Calculations with UPET 0.3.1 at the PET-OMat-S level yielded the longitudinal speed of sound, density and bulk modulus reported below for 16 crystals that contain gallium.

```
crystal,structure,longitudinal speed of sound (km/s),density (g/cm³),bulk modulus (GPa)
Al3GaSbAs2P,Cm,5.4,3.852,62.43
AlGa5As4P2,P1,5.2,4.486,65.09
Ga3InAsN3,P3m1,5.5,5.931,107.17
GaAlN2,P3m1,8.5,4.628,179.61
Ga5BP6,P3m1,6.2,3.913,83.14
AlGa3Sb2P6,P1,4.9,4.140,55.87
YGa5N6,Cm,6.5,5.645,147.21
AlGa6In5Sb9As3,Cm,3.8,5.225,43.16
AlGaInN3,Cm,7.1,5.533,155.13
Ga2SbP,P-4m2,4.7,4.805,55.77
Ga3InP4,P3m1,5.5,4.180,69.16
ScAl2GaN4,P3m1,8.5,3.922,164.97
AlGa5Sb2As4,P1,4.5,4.941,54.48
GaIn2SbAs2,I-4m2,3.8,5.304,46.78
Ga2Se2S,Imm2,3.5,4.312,25.29
Ga5Sb4As,R3m,4.0,5.255,46.31
```

A higher bulk modulus is mostly found in crystals whose longitudinal speed of sound is also higher. This trend does not hold for every pair, however. Of Al3GaSbAs2P and AlGa5As4P2, Al3GaSbAs2P has the higher longitudinal speed of sound (5.4 km/s against 5.2 km/s), yet its bulk modulus (62.43 GPa) is lower than that of AlGa5As4P2 (65.09 GPa). For the 5 crystals that contain nitrogen, the mean bulk modulus amounts to 150.82 GPa, whereas the other crystals have a mean of 55.23 GPa.